## Elastic constant C11, minimum optical phonon frequency, maximum zone-centre phonon frequency without LO shift and density of crystals that contain zinc

Below are elastic constant C11, minimum optical phonon frequency, maximum zone-centre phonon frequency without LO shift and density of 13 crystals that contain zinc. None of the values is measured. They were computed in MACE with MACE-MPA-0.

| crystal | C11 (GPa) | min. optical phonon at Γ (cm⁻¹) | max. phonon at Γ, no LO shift (cm⁻¹) | density (g/cm³) |
|---|---|---|---|---|
| Nb6ZnSn (Pm-3) | 195 | 53.1 | 119 | 8.454 |
| Hf2ZnPt (P4mm) | 189 | 85.0 | 153 | 14.126 |
| Mn4Zn3Au (P4/mmm) | 104 | 72.3 | 211 | 8.723 |
| Ti2ZnNi (P4/mmm) | 149 | 72.1 | 232 | 6.266 |
| Zn2Fe3Ni5 (P4/mmm) | 258 | 65.0 | 236 | 8.341 |
| ZnSnSeS (R3m) | 51 | 27.8 | 271 | 4.306 |
| Zn3TeSeS (P3m1) | 85 | 39.8 | 282 | 4.914 |
| Zn6Te5O (P31m) | 80 | 49.0 | 405 | 5.641 |
| Zn5CuO6 (P31m) | 172 | 80.8 | 493 | 5.444 |
| Mg2Zn2SnO5 (R3m) | 88 | 20.0 | 560 | 4.649 |
| Zn4TeO7 (F-43m) | 144 | 49.2 | 624 | 5.023 |
| ZnGa2GeO6 (P-6m2) | 212 | 65.9 | 713 | 5.459 |
| ZnCuSi2O6 (R3) | 362 | 113.3 | 721 | 4.995 |

The trend is positive. A higher minimum optical phonon frequency usually comes with a higher elastic constant C11. Mn4Zn3Au goes against this trend. Its minimum optical phonon frequency is higher than that of Nb6ZnSn, 72.3 cm⁻¹ against 53.1 cm⁻¹. Yet its elastic constant C11 is lower, 104 GPa against 195 GPa. At the top of the elastic constant C11 range is ZnCuSi2O6, with 362 GPa. At the bottom is ZnSnSeS, with 51 GPa.